Point defects in crystals that contain tantalum and their maximum gap near the Fermi level, maximum atomic spin moment, change in volume per atom and distance to the site's neighbours

So what we're looking at is maximum gap near the Fermi level, maximum atomic spin moment, change in volume per atom and distance to the site's neighbours for 8 point defects in crystals that contain tantalum, all calculated with PBE in Quantum ESPRESSO.

```
crystal    crystal structure                      defect  max. gap near the Fermi level (eV)  max. spin moment of an atom (μB)  change in volume (%)  mean distance to neighbours (Å)
TaInSi2O8              I-4m2  Ti-doped, cell of 48 atoms                                3.40                               0.7                -0.972                             2.18
LaTaO4                Cmc2_1   N-doped, cell of 24 atoms                                2.06                               0.6                -0.205                             2.07
TaNbO5                Pmc2_1                        5% N                                1.20                               0.6                 0.609                             2.01
Ba2LaTaO6                R-3                     8.33% N                                2.11                               0.6                 0.902                             2.08
Li5TaO5                 C2/m                       10% F                                3.93                               0.2                 1.441                             2.20
LiTaO3                   R3c                      25% Hf                                3.86                               0.2                 2.407                             2.08
LuTaO4                  C2/c  Sr-doped, cell of 24 atoms                                4.32                               0.1                 4.597                             2.50
Ta2O5                   Cmmm                        5% P                                0.57                               0.4                 4.717                             2.39
```

There's a tendency here in the other direction. Where the change in volume per atom is larger, the maximum atomic spin moment is usually smaller. Not every crystal fits, though. Ta2O5 with 5% P has a change in volume per atom of 4.717 % against 1.441 % for Li5TaO5 with 10% F, but its maximum atomic spin moment, at 0.4 μB, is larger than the 0.2 μB of Li5TaO5 with 10% F. Among these crystals, Ti-doped TaInSi2O8 has the largest maximum atomic spin moment, 0.7 μB, while Sr-doped LuTaO4 has the smallest, 0.1 μB.